For 13 crystals that contain selenium I computed the band gaps with HSE06@PBE in GPAW, and the results are collected in the table below. The crystal structures were relaxed beforehand with r2SCAN+D3(BJ). The mean atomic mass is included for reference and follows from the formula, not from any calculation.

```json
[
  {"crystal": "BiSb3Te2Se4", "structure": "Cm", "band gap (eV)": 0.86, "mean atomic mass (u)": 114.53},
  {"crystal": "WMoSe4", "structure": "Pmmn", "band gap (eV)": 1.33, "mean atomic mass (u)": 99.28},
  {"crystal": "WSeS", "structure": "C2/m", "band gap (eV)": 1.44, "mean atomic mass (u)": 98.29},
  {"crystal": "WSeS", "structure": "P6_3mc", "band gap (eV)": 1.37, "mean atomic mass (u)": 98.29},
  {"crystal": "W2Mo2Se7S", "structure": "Pm", "band gap (eV)": 1.34, "mean atomic mass (u)": 95.37},
  {"crystal": "Ga4Te3Se", "structure": "P3m1", "band gap (eV)": 0.88, "mean atomic mass (u)": 92.58},
  {"crystal": "SnSe2", "structure": "Ibam", "band gap (eV)": 2.12, "mean atomic mass (u)": 92.22},
  {"crystal": "Ga6In2Te3Se5", "structure": "P3m1", "band gap (eV)": 1.06, "mean atomic mass (u)": 89.10},
  {"crystal": "Ga3In5Se5S3", "structure": "Pm", "band gap (eV)": 1.38, "mean atomic mass (u)": 79.64},
  {"crystal": "SnSeS", "structure": "Pm", "band gap (eV)": 1.42, "mean atomic mass (u)": 76.58},
  {"crystal": "GeAsSe", "structure": "Pnna", "band gap (eV)": 2.36, "mean atomic mass (u)": 75.51},
  {"crystal": "Ga7InSe7S", "structure": "P3m1", "band gap (eV)": 1.61, "mean atomic mass (u)": 74.23},
  {"crystal": "Zr3Se2S4", "structure": "P-1", "band gap (eV)": 1.61, "mean atomic mass (u)": 62.21}
]
```

The band gap spans from 0.86 eV for BiSb3Te2Se4 up to 2.36 eV for GeAsSe. On the whole, a larger band gap goes along with a lower mean atomic mass in this set. One pair that goes against the trend is WSeS (C2/m) and Ga6In2Te3Se5. The band gap is 1.44 eV for WSeS (C2/m) and 1.06 eV for Ga6In2Te3Se5, while the mean atomic mass is 98.29 u and 89.10 u, so the mean atomic mass of WSeS (C2/m) is higher despite its larger band gap. Despite a very similar band gap, 1.44 eV and 1.42 eV, the mean atomic mass of WSeS (C2/m) (98.29 u) is clearly different from that of SnSeS (76.58 u).